We calculated the formation energy, mean nearest-neighbour distance and density of 11 crystals that contain vanadium with PBEsol in VASP and give the results in the table. Mean atomic masses are given for comparison. They follow from the formula and are not an output of the calculations.

```json
[
  {"crystal": "TiVCN", "structure": "R3m", "formation energy (eV/atom)": -1.178, "mean nearest-neighbour distance (Å)": 2.07, "mean atomic mass (u)": 31.2, "density (g/cm³)": 5.71},
  {"crystal": "BaNaVF6", "structure": "P312", "formation energy (eV/atom)": -3.205, "mean nearest-neighbour distance (Å)": 2.05, "mean atomic mass (u)": 36.1, "density (g/cm³)": 3.71},
  {"crystal": "ZrHfV2O8", "structure": "P422", "formation energy (eV/atom)": -2.972, "mean nearest-neighbour distance (Å)": 1.88, "mean atomic mass (u)": 41.6, "density (g/cm³)": 6.77},
  {"crystal": "Zr2HfVO8", "structure": "P-4m2", "formation energy (eV/atom)": -3.188, "mean nearest-neighbour distance (Å)": 2.03, "mean atomic mass (u)": 45.0, "density (g/cm³)": 7.10},
  {"crystal": "NbVIn2O6", "structure": "R-3", "formation energy (eV/atom)": -1.931, "mean nearest-neighbour distance (Å)": 2.04, "mean atomic mass (u)": 46.9, "density (g/cm³)": 6.74},
  {"crystal": "V3AsP2", "structure": "Cmcm", "formation energy (eV/atom)": -0.776, "mean nearest-neighbour distance (Å)": 2.38, "mean atomic mass (u)": 48.3, "density (g/cm³)": 5.94},
  {"crystal": "Ta2NbV3N6", "structure": "P31m", "formation energy (eV/atom)": -0.944, "mean nearest-neighbour distance (Å)": 1.89, "mean atomic mass (u)": 57.6, "density (g/cm³)": 8.24},
  {"crystal": "ZrTaV2Si4", "structure": "Pmmm", "formation energy (eV/atom)": -0.358, "mean nearest-neighbour distance (Å)": 2.54, "mean atomic mass (u)": 60.8, "density (g/cm³)": 6.90},
  {"crystal": "VCu2Ge", "structure": "P4/mmm", "formation energy (eV/atom)": -0.100, "mean nearest-neighbour distance (Å)": 2.54, "mean atomic mass (u)": 62.7, "density (g/cm³)": 8.30},
  {"crystal": "VGe3", "structure": "Pm-3n", "formation energy (eV/atom)": 0.150, "mean nearest-neighbour distance (Å)": 2.58, "mean atomic mass (u)": 67.2, "density (g/cm³)": 7.11},
  {"crystal": "V4Au5", "structure": "I4/mmm", "formation energy (eV/atom)": 0.007, "mean nearest-neighbour distance (Å)": 2.61, "mean atomic mass (u)": 132.1, "density (g/cm³)": 14.31}
]
```

On the whole, the mean atomic mass rises with the formation energy: where the formation energy is higher, the mean atomic mass tends to be higher too. TiVCN and Zr2HfVO8 go the other way. Although the formation energy of TiVCN is higher (-1.178 eV/atom versus -3.188 eV/atom), its mean atomic mass of 31.2 u is lower than the 45.0 u found for Zr2HfVO8.